Table of density and volume per atom for crystals that contain molybdenum

The table lists density and volume per atom for 9 crystals that contain molybdenum, calculated at the MACE-MPA-0 level with MACE 0.3.16.

| crystal | density (g/cm³) | volume per atom (Å³) |
|---|---|---|
| Zr2TiMoSi8 (P2) | 5.072 | 15.03 |
| Sr2NiMoO6 (I4/m) | 5.556 | 12.73 |
| VMo3Si4Ge4 (Imm2) | 7.240 | 14.18 |
| Cr3Mo (Fm-3m) | 8.072 | 12.96 |
| HfMoB4 (Pmmm) | 9.382 | 9.37 |
| GaMo3 (Pm-3n) | 9.665 | 15.36 |
| VWMoC (P3m1) | 10.742 | 13.25 |
| TaNbMnMo3 (R3m) | 10.755 | 15.87 |
| W5Mo2N7 (P-6m2) | 14.525 | 9.87 |

The density ranges from 5.072 g/cm³ for Zr2TiMoSi8 to 14.525 g/cm³ for W5Mo2N7. The volume per atom and the density show no clear relation in this table. The mean atomic mass in u over the volume per atom in Å³ gives the density up to a factor. That factor is 1.6605 for g/cm³.